### Density of states near the Fermi level and net spin moment per atom of crystals that contain silicon from calculation

The table lists the density of states near the Fermi level and net spin moment per atom of 9 crystals that contain silicon, calculated with PBEsol in SIESTA. The crystal structures were relaxed beforehand with PBE. Unlike the other columns, the mean atomic mass requires no calculation beyond the formula.

| crystal | DOS within 0.2 eV of the Fermi level (states/eV per atom) | mean atomic mass (u) | net moment per atom (μB) |
|---|---|---|---|
| ZnCu2SiO4 (P-3m1) | 0.38 | 36 | 0.00 |
| CoNiSi2 (Pmm2) | 0.39 | 43 | 0.08 |
| CdCu2SiO4 (P-3m1) | 0.45 | 41 | 0.00 |
| Co3RuSi3Ge (R3) | 0.60 | 54 | 0.12 |
| LaMn2Si2 (I4/mmm) | 0.62 | 61 | 0.73 |
| MnSi (P2_13) | 0.66 | 42 | 0.48 |
| CrMoSiGe (P2_1) | 0.71 | 62 | 0.36 |
| Co3RuSi4 (R3) | 0.75 | 49 | 0.00 |
| Ru4SiGe (P-6m2) | 1.32 | 84 | 0.25 |

The density of states near the Fermi level and the mean atomic mass tend to rise together: a higher density of states near the Fermi level usually comes with a higher mean atomic mass. The tendency fails for MnSi and Co3RuSi3Ge. Although MnSi has the higher density of states near the Fermi level, 0.66 states/eV per atom against 0.60 states/eV per atom, its mean atomic mass of 42 u is lower than the 54 u of Co3RuSi3Ge. The same holds for Co3RuSi4 relative to LaMn2Si2: the density of states near the Fermi level is higher for Co3RuSi4 (0.75 states/eV per atom vs. 0.62 states/eV per atom), whereas the mean atomic mass is lower (49 u vs. 61 u).